Films that contain ruthenium: density of states near the Fermi level, mean nearest-neighbour distance and work function

We ran r2SCAN calculations in the unnamed plane-wave code for 11 films that contain ruthenium. The table shows the resulting density of states near the Fermi level, mean nearest-neighbour distance and work function.

| crystal | crystal structure | film | DOS within 0.2 eV of the Fermi level (states/eV per atom) | mean nearest-neighbour distance (Å) | work function (eV) |
|---|---|---|---|---|---|
| FeRu4(10-10) | – | 12 Å, Fe at the surface | 0.93 | 2.6002 | 4.77 |
| PtRu2(010) | Immm | 7.6 Å | 1.36 | 2.5996 | 4.98 |
| Ru2Si(100) | Pnma | 5.2 Å | 0.94 | 2.4293 | 4.35 |
| TaNb4Ru5(100) | C2/m | 19.9 Å | 0.62 | 2.6100 | 3.96 |
| RuB2(100) | Pmmn | 14.2 Å | 0.25 | 1.9054 | 5.04 |
| Zn3Ru(100) | – | 7 Å, Zn at the surface | 0.61 | 2.5482 | 4.36 |
| IrRu(10-10) | P-3m1 | 9.4 Å | 1.25 | 2.6120 | 5.16 |
| Al3NiRu(100) | I4mm | 9.2 Å | 0.43 | 2.4585 | 4.02 |
| Ru3Mo(0001) | P6_3/mmc | 10.7 Å | 0.89 | 2.5881 | 4.61 |
| Co2Ir7Ru5Si14(110) | – | 15 Å, Co at the surface | 0.45 | 2.4386 | 4.91 |
| VRu(110) | CsCl type | 16.8 Å | 1.33 | 2.5288 | 4.64 |

In these crystals, work function and density of states near the Fermi level do not appear to be related in any clear way.